The table lists the volume per atom and density of 18 crystals that contain nitrogen. The values were calculated with MACE-MPA-0+D3(BJ) in MACE 0.3.16. The mean atomic mass is not a calculated result. It follows from the chemical formula.

| crystal | mean atomic mass (u) | volume per atom (Å³) | density (g/cm³) |
|---|---|---|---|
| B4AsN3 (P-43m) | 20.02 | 7.75 | 4.292 |
| AlBN2 (Pmn2_1) | 16.45 | 8.01 | 3.410 |
| Sc3AlN4 (Pm-3m) | 27.23 | 10.61 | 4.261 |
| TaNbN2 (Imm2) | 75.47 | 10.73 | 11.674 |
| Al2Ga3N5 (R3m) | 33.32 | 11.02 | 5.022 |
| ScAl2CNO (R-3m) | 23.49 | 11.02 | 3.539 |
| MgTiN2 (Pnma) | 25.05 | 11.18 | 3.720 |
| Sc3InN4 (Cmmm) | 38.21 | 11.46 | 5.537 |
| ZrSi2N4 (Pm) | 29.06 | 11.88 | 4.062 |
| Zr3Ge3N8 (Imm2) | 43.12 | 12.12 | 5.907 |
| Mg2Be4P3N (Cm) | 19.16 | 12.12 | 2.624 |
| Si2N2O (Imm2) | 20.04 | 12.28 | 2.709 |
| YSc2N3 (C2/m) | 36.81 | 12.36 | 4.946 |
| Al3PN2 (Imm2) | 23.32 | 12.90 | 3.002 |
| TiSi2GeN4O2 (P1) | 26.47 | 13.12 | 3.350 |
| Ca2TaGaN4 (P4mm) | 48.36 | 13.76 | 5.835 |
| HfNCl (R-3m) | 75.98 | 16.90 | 7.464 |
| AlGa2P2N (P3m1) | 40.40 | 16.99 | 3.948 |

Of the crystals in the table, TaNbN2 has the highest density, at 11.674 g/cm³. Mg2Be4P3N has the lowest, at 2.624 g/cm³. Most crystals with a higher mean atomic mass also show a higher density. The tendency does not hold for TiSi2GeN4O2 and B4AsN3. The mean atomic mass of TiSi2GeN4O2 is higher: 26.47 u against 20.02 u. But its density is lower: 3.350 g/cm³ against 4.292 g/cm³. In TiSi2GeN4O2, the atoms are heavier than in B4AsN3. Even so, TiSi2GeN4O2 is less dense. Each of its atoms takes up 13.12 Å³, while each atom of B4AsN3 takes up 7.75 Å³. As density is mass per volume, the larger volume accounts for the difference. Si2N2O is another exception. Its mean atomic mass of 20.04 u is higher than that of AlBN2 (16.45 u), yet its density of 2.709 g/cm³ is lower than the 3.410 g/cm³ of AlBN2. The lower density of Si2N2O compared with AlBN2 comes from the space its atoms occupy. The volume per atom is 12.28 Å³ for Si2N2O and 8.01 Å³ for AlBN2. This outweighs the heavier atoms of Si2N2O. TaNbN2 and HfNCl show how the density can differ at a similar mean atomic mass. The mean atomic mass is 75.47 u and 75.98 u. The density is 11.674 g/cm³ and 7.464 g/cm³. Some of these crystals exist only on paper. Calculations of this kind do not show which of them can be made.